The table below lists 11 point defects in crystals that contain selenium with their distance to the site's neighbours and substitution energy, all calculated with PBE+D3(BJ) in VASP 6.6.1.

| crystal | crystal structure | defect | mean distance to neighbours (Å) | substitution energy (eV) |
|---|---|---|---|---|
| WMoSe3S | P3m1 | Ga-doped, cell of 36 atoms | 2.57 | 3.76 |
| MgAl2Se2S2 | R-3m | Au-doped, −2.4% biaxial strain in the (0001) plane, cell of 28 atoms | 2.58 | 4.24 |
| GaIn3Se4 | P3m1 | S-doped, cell of 32 atoms | 2.54 | −0.23 |
| BiSbSe2I2 | Pmn2_1 | As-doped, cell of 24 atoms | 2.77 | 1.52 |
| ZrHfSe4 | P-3m1 | S-doped, cell of 36 atoms | 2.54 | −0.52 |
| TaSnSe4 | P-3m1 | In-doped, cell of 24 atoms | 2.75 | 1.01 |
| In4TeSeS2 | P3m1 | Cl-doped, cell of 32 atoms | 2.74 | −0.47 |
| Sb4SeS5 | Cm | Pb-doped, cell of 30 atoms | 2.93 | −0.14 |
| HfReSe2S2 | P-6m2 | Br-doped, cell of 24 atoms | 2.72 | 1.19 |
| ZrSnSe2S2 | P3m1 | N-doped, cell of 24 atoms | 2.18 | 3.00 |
| HfSeS | P-3m1 | Zr-doped, cell of 36 atoms | 2.67 | 0.01 |

Comparing the substitution energy with the distance to the site's neighbours across the table shows no clear pattern. Looking at the distance to the site's neighbours, Pb-doped Sb4SeS5 comes out on top with 2.93 Å, and N-doped ZrSnSe2S2 comes last with 2.18 Å. Defect energies are given for neutral defects, with atoms exchanged with the pure elements.